Here are the mean nearest-neighbour distance and band gap of 8 crystals that contain indium, as obtained from rSCAN calculations with VASP 6.6.1. The mean atomic mass is not a calculated result. It follows directly from the chemical formula.

| crystal | mean nearest-neighbour distance (Å) | mean atomic mass (u) | band gap (eV) |
|---|---|---|---|
| Sc2GaInN4 (I-4m2) | 2.17 | 41.31 | 2.08 |
| ScGaInN3 (P3m1) | 2.21 | 45.25 | 2.06 |
| Y2ScInN4 (P2/m) | 2.34 | 49.20 | 1.19 |
| GaIn3P4 (P-43m) | 2.45 | 67.26 | 1.20 |
| MgInAg2 (Heusler) | 2.90 | 88.72 | 0.00 |
| AlIn3 (I4/mmm) | 3.18 | 92.86 | 0.00 |
| In2Au (antifluorite) | 2.85 | 142.20 | 0.00 |
| InPt3 (Cu3Au type) | 2.84 | 175.01 | 0.00 |

There is a tendency for the band gap to be smaller where the mean nearest-neighbour distance is larger. An exception to this is GaIn3P4 compared with Y2ScInN4. Its mean nearest-neighbour distance is larger (2.45 Å against 2.34 Å), and still its band gap (1.20 eV) is larger than that of Y2ScInN4 (1.19 eV). Split the table into the 3 crystals that contain gallium and the others: the mean band gap is 1.78 eV for the first group and 0.24 eV for the second.